## Computed density, minimum direct gap and mean nearest-neighbour distance for crystals of space group C2/m

What the table holds is the density, minimum direct gap and mean nearest-neighbour distance of 19 crystals of space group C2/m, and every value comes from an optB88-vdW calculation run in CP2K.

| crystal | density (g/cm³) | minimum direct gap (eV) | mean nearest-neighbour distance (Å) |
|---|---|---|---|
| Lu2Si2O7 | 6.16 | 4.78 | 1.74 |
| Sc2Ge2O7 | 4.11 | 4.25 | 1.82 |
| Sr2HfSnO6 | 6.86 | 3.90 | 2.16 |
| Si3GeO8 | 4.67 | 3.48 | 1.79 |
| Si3SnO8 | 5.06 | 3.04 | 1.82 |
| LaCO | 5.34 | 2.96 | 2.03 |
| ZnCd2C3N6 | 4.47 | 2.36 | 1.51 |
| SnPO3 | 3.95 | 1.94 | 1.71 |
| TiSi3O8 | 4.17 | 1.70 | 1.80 |
| W2Se3S | 8.47 | 1.36 | 2.49 |
| ZnGeO2 | 5.67 | 1.32 | 2.05 |
| SnPS3 | 3.15 | 1.22 | 2.22 |
| W2TeSe3 | 8.80 | 1.20 | 2.59 |
| Pt3SnS8 | 6.59 | 1.06 | 2.44 |
| LiCuO2 | 4.39 | 0.95 | 1.93 |
| ZrHfS4 | 4.97 | 0.83 | 2.55 |
| Zr2PtSnS8 | 4.72 | 0.80 | 2.49 |
| HfSeS | 6.73 | 0.72 | 2.59 |
| RbAuI3 | 5.33 | 0.47 | 2.91 |

There's a trend here: go to a larger mean nearest-neighbour distance and the minimum direct gap tends to be smaller. Take Sr2HfSnO6 and TiSi3O8, though. The mean nearest-neighbour distance of Sr2HfSnO6 is larger, 2.16 Å to 1.80 Å, but its minimum direct gap, at 3.90 eV, is larger than the 1.70 eV of TiSi3O8. A pair worth pointing out is Si3GeO8 and TiSi3O8, whose mean nearest-neighbour distance is nearly equal at 1.79 Å and 1.80 Å while their minimum direct gap clearly isn't, at 3.48 eV and 1.70 eV.